### Computed volume per atom and formation energy for crystals that contain terbium

The table below lists the volume per atom and formation energy of 9 crystals that contain terbium, calculated at the PBE level with VASP. The mean atomic mass is not a calculated result but follows directly from the chemical formula.

| crystal | volume per atom (Å³) | mean atomic mass (u) | formation energy (eV/atom) |
|---|---|---|---|
| TbCrB4 (Pbam) | 9.83 | 42.36 | −0.659 |
| Tb3Mn2C6 (P6_3/m) | 12.95 | 59.88 | −0.280 |
| TbCrFe9Mo2 (Imm2) | 13.26 | 69.65 | −0.005 |
| TbHo2Co9Sn6 (P-62m) | 17.25 | 96.19 | −0.213 |
| Tb13Mg7Co4 (R3m) | 25.45 | 103.00 | −0.129 |
| Tb3Cr3Ag (Pnma) | 21.82 | 105.81 | 0.354 |
| Tb5AlCo2 (I4/mcm) | 23.71 | 117.44 | −0.019 |
| Tb6GaNi2 (Immm) | 24.77 | 126.74 | −0.352 |
| TbMnHg3 (Pm-3m) | 22.66 | 163.13 | −0.153 |

The volume per atom ranges from 9.83 Å³ for TbCrB4 to 25.45 Å³ for Tb13Mg7Co4. A larger volume per atom is mostly found in crystals whose mean atomic mass is also higher. This trend does not hold for every pair, however. Of TbMnHg3 and Tb13Mg7Co4, TbMnHg3 has the higher mean atomic mass (163.13 u against 103.00 u), yet its volume per atom (22.66 Å³) is smaller than that of Tb13Mg7Co4 (25.45 Å³). For the 3 crystals that contain chromium, the mean volume per atom amounts to 14.97 Å³, whereas the other crystals have a mean of 21.13 Å³.